Values of volume per atom, maximum zone-centre phonon frequency without LO shift and minimum optical phonon frequency for crystals of space group I4/mmm that contain antimony

Listed are 9 crystals of space group I4/mmm that contain antimony with their volume per atom, maximum zone-centre phonon frequency without LO shift and minimum optical phonon frequency, each calculated with MACE-MPA-0 in MACE 0.3.16.

```
crystal,volume per atom (Å³),"max. phonon at Γ, no LO shift (cm⁻¹)",min. optical phonon at Γ (cm⁻¹)
BaWSb2,28.7,155.11,-83
LiReBiSb,22.3,283.16,-101
Ca8Sb4H2O,24.4,1041.76,39
PbSb2As2O9,15.1,782.85,-267
CaReBiSb,25.0,151.48,-104
Ba2CuSb2O6,17.2,692.08,-318
MgReBiSb,22.8,217.99,-95
InNi4Sn2Sb,18.4,177.13,-99
Sr8Sb4H2O,29.0,926.52,32
```

Crystals with a larger volume per atom tend to have a higher minimum optical phonon frequency as well. The tendency does not hold for BaWSb2 and Ca8Sb4H2O: the volume per atom of BaWSb2 is larger (28.7 Å³ against 24.4 Å³), but its minimum optical phonon frequency, -83 cm⁻¹, is lower than that of Ca8Sb4H2O, 39 cm⁻¹. No crystal in the table exceeds the volume per atom of Sr8Sb4H2O (29.0 Å³), and none falls below that of PbSb2As2O9 (15.1 Å³). A negative entry in the table of phonon frequencies stands for an imaginary frequency and indicates that the structure is unstable in this form.